## Crystals of two elements: Fermi velocity and density of states near the Fermi level

The table lists the Fermi velocity and density of states near the Fermi level of 12 crystals of two elements, calculated with r2SCAN+D3(BJ) in VASP 6.6.1. The geometries used here had been relaxed with r2SCAN. The column of mean atomic mass is taken from the formula of each crystal.

```
crystal	structure	mean Fermi velocity (×10⁵ m/s)	DOS within 0.2 eV of the Fermi level (states/eV per atom)	mean atomic mass (u)
CdAg	CsCl type	16.1	0.24	110.1
LiBi	P4/mmm	13.9	0.31	108.0
AlCu3	Fm-3m	12.3	0.25	54.4
Ga2Cu	P4/mmm	11.8	0.24	67.7
AgSn	NiAs type	11.6	0.36	113.3
MgCu2	I4/mmm	10.4	0.32	50.5
Cu2Pb	I4/mmm	9.7	0.39	111.4
SrCd	CsCl type	6.3	0.69	100.0
Ca2N	R-3m	5.2	0.27	31.4
ZnTe	NiAs type	5.0	0.27	96.5
Ba2N	R-3m	3.1	0.53	96.2
CsO2	I4/mmm	0.9	2.31	55.0
```

The highest Fermi velocity is found for CdAg and the lowest for CsO2, with 16.1 ×10⁵ m/s and 0.9 ×10⁵ m/s. A higher density of states near the Fermi level mostly goes with a lower Fermi velocity.

One exception is AgSn. It has a higher density of states near the Fermi level than Ca2N, 0.36 states/eV per atom against 0.27 states/eV per atom, but a higher Fermi velocity, 11.6 ×10⁵ m/s against 5.2 ×10⁵ m/s. The tendency also fails for Cu2Pb compared with ZnTe. Although Cu2Pb has a higher density of states near the Fermi level, 0.39 states/eV per atom against 0.27 states/eV per atom, its Fermi velocity is higher: 9.7 ×10⁵ m/s against 5.0 ×10⁵ m/s.